Crystals that contain zinc: density, mean nearest-neighbour distance and minimum direct gap

Below are 14 crystals that contain zinc. For each, density, mean nearest-neighbour distance and minimum direct gap were computed with r2SCAN+D3(BJ) in the unnamed code.

| crystal | density (g/cm³) | mean nearest-neighbour distance (Å) | minimum direct gap (eV) |
|---|---|---|---|
| MgZnO2 (P-4m2) | 4.326 | 1.9609 | 2.562 |
| ZnCdSeS (R3m) | 5.088 | 2.4424 | 1.137 |
| ZnCN2 (I-42d) | 3.405 | 1.4090 | 4.283 |
| ZnO (P4_2/mnm) | 5.530 | 1.9320 | 1.225 |
| ZnSe (P4/nmm) | 5.406 | 2.5004 | 2.095 |
| ZnSi2H6 (P2_1/c) | 1.861 | 1.5892 | 3.163 |
| Sc2ZnSiO6 (I4/m) | 4.838 | 1.8468 | 2.648 |
| ZnI2 (P4_2/nmc) | 4.893 | 2.6222 | 2.908 |
| Zn2In2S5 (R3m) | 4.419 | 2.3790 | 0.389 |
| ZnGe2H6 (P2_1/c) | 3.020 | 1.6312 | 3.175 |
| Zn3CdSe4 (P-43m) | 5.452 | 2.4731 | 1.635 |
| MgZnO2 (Pmc2_1) | 4.327 | 1.9572 | 2.697 |
| ZnSe (zinc blende) | 5.360 | 2.4398 | 1.940 |
| MgZn3S4 (P3m1) | 3.616 | 2.3337 | 2.931 |

The minimum direct gap ranges from 0.389 eV for Zn2In2S5 to 4.283 eV for ZnCN2. Density and minimum direct gap run in opposite directions, as a rule. A higher density mostly comes with a smaller minimum direct gap.

One exception is ZnSe (P4/nmm). Its density is higher than that of Zn2In2S5, 5.406 g/cm³ against 4.419 g/cm³. Yet its minimum direct gap is larger, 2.095 eV against 0.389 eV. Compare also ZnI2 and MgZnO2 (P-4m2). ZnI2 has the higher density: 4.893 g/cm³, while MgZnO2 (P-4m2) has 4.326 g/cm³. Its minimum direct gap is nevertheless larger: 2.908 eV, while MgZnO2 (P-4m2) has 2.562 eV. Of the crystals, 3 contain sulfur. Their mean minimum direct gap is 1.486 eV, against 2.576 eV for the others.